## Computed estimated Vickers hardness and formation energy for crystals that contain arsenic

For 9 crystals that contain arsenic, I ran PET-OMat-S calculations in UPET and collected the estimated Vickers hardness and formation energy in the table below. Not all of these crystals are necessarily possible to make, and calculations like these cannot decide that. Some exist only on paper.

\begin{tabular}{lrr}
\hline
crystal & estimated Vickers hardness (GPa) & formation energy (eV/atom) \\
\hline
InBAsP (Pmm2) & 3.8 & 0.1258 \\
In4As2PN (R3m) & 4.0 & -0.0167 \\
In4As2PN (P1) & 4.3 & -0.0634 \\
In5Sb3As2 (R3m) & 2.8 & -0.1422 \\
Ga3InSb2As2 (P3m1) & 4.2 & -0.1881 \\
Al3Sb2As (Cc) & 4.8 & -0.2446 \\
AlGa3In4As8 (I-4m2) & 4.5 & -0.2833 \\
Al3Ga4As7 (R3m) & 5.9 & -0.3960 \\
AlAs (zinc blende) & 6.0 & -0.4808 \\
\hline
\end{tabular}

AlAs has the highest estimated Vickers hardness in the table at 6.0 GPa, and In5Sb3As2 the lowest estimated Vickers hardness at 2.8 GPa. There is a tendency for the formation energy to be lower where the estimated Vickers hardness is higher.

The trend breaks for In4As2PN (R3m) and In5Sb3As2. Although In4As2PN (R3m) has the higher estimated Vickers hardness of the two (4.0 GPa and 2.8 GPa), its formation energy is higher, at −0.0167 eV/atom against −0.1422 eV/atom. For the 6 crystals that contain indium, the mean estimated Vickers hardness comes to 3.9 GPa, compared with 5.6 GPa for all other entries.